This page collects the calculated density of states near the Fermi level, formation energy and mean nearest-neighbour distance of 11 crystals of space group C2/m, obtained with PBEsol in VASP.

| crystal | DOS within 0.2 eV of the Fermi level (states/eV per atom) | formation energy (eV/atom) | mean nearest-neighbour distance (Å) |
|---|---|---|---|
| Co5Ru | 1.5 | 0.122 | 2.4465 |
| CoRu3 | 1.1 | 0.074 | 2.5553 |
| Ru3Mo5 | 1.0 | 0.164 | 2.5914 |
| Fe5Pt2 | 1.0 | 0.000 | 2.5290 |
| CaBAs | 0.7 | 0.242 | 2.2630 |
| BaNi2GeAs | 0.7 | -0.585 | 2.5164 |
| Zn4Ni3 | 0.5 | 0.009 | 2.3575 |
| Mg2Ge3 | 0.4 | -0.023 | 2.8460 |
| Ta6CN2 | 0.4 | -0.867 | 2.1606 |
| VWGe4 | 0.4 | -0.138 | 2.6509 |
| AlFeSb2O6 | 0.3 | -1.587 | 1.9234 |

Where the density of states near the Fermi level is higher, the formation energy is usually higher too. Not all crystals follow this. CoRu3 has a higher density of states near the Fermi level than CaBAs (1.1 states/eV per atom against 0.7 states/eV per atom) but a lower formation energy (0.074 eV/atom against 0.242 eV/atom). The highest density of states near the Fermi level belongs to Co5Ru at 1.5 states/eV per atom, the lowest density of states near the Fermi level to AlFeSb2O6 at 0.3 states/eV per atom.